The table contains 12 films that contain carbon. For each crystal it shows the surface energy and density of states near the Fermi level, calculated with PBEsol in Quantum ESPRESSO.

| crystal | crystal structure | film | surface energy (J/m²) | DOS within 0.2 eV of the Fermi level (states/eV per atom) |
|---|---|---|---|---|
| TiC(001) | rock salt | 10.7 Å | 1.9 | 0.16 |
| Si7C(11-20) | R3m | 9.1 Å | 1.1 | 0.26 |
| HfTaC2(110) | P4/mmm | 4.5 Å | 2.1 | 0.29 |
| HfTiCN(11-20) | R3m | 7.8 Å | 3.4 | 0.29 |
| TiVC2(110) | P4/mmm | 8.4 Å | 1.6 | 0.32 |
| Ta2NbC3(10-10) | P-3m1 | 8.2 Å | 3.6 | 0.37 |
| Zr3MoC4(010) | C2/m | 6.5 Å | 3.0 | 0.38 |
| Ti4VCN4(001) | Immm | 14.9 Å | 3.0 | 0.40 |
| Ta2VC3(010) | C2/c | 13.9 Å | 3.4 | 0.42 |
| Hf2TiMoC4(010) | C2/m | 4.7 Å | 3.6 | 0.53 |
| V2AlC(10-10) | P6_3/mmc | 12.5 Å | 3.4 | 0.72 |
| ZrHf4C5(100) | C2/m | 4.7 Å | 4.4 | 0.82 |

In general, the surface energy is higher where the density of states near the Fermi level is higher, although there are exceptions. Compare Zr3MoC4(010) and HfTiCN(11-20). Zr3MoC4(010) has the higher density of states near the Fermi level, 0.38 states/eV per atom against 0.29 states/eV per atom. Its surface energy, however, is lower: 3.0 J/m² against 3.4 J/m².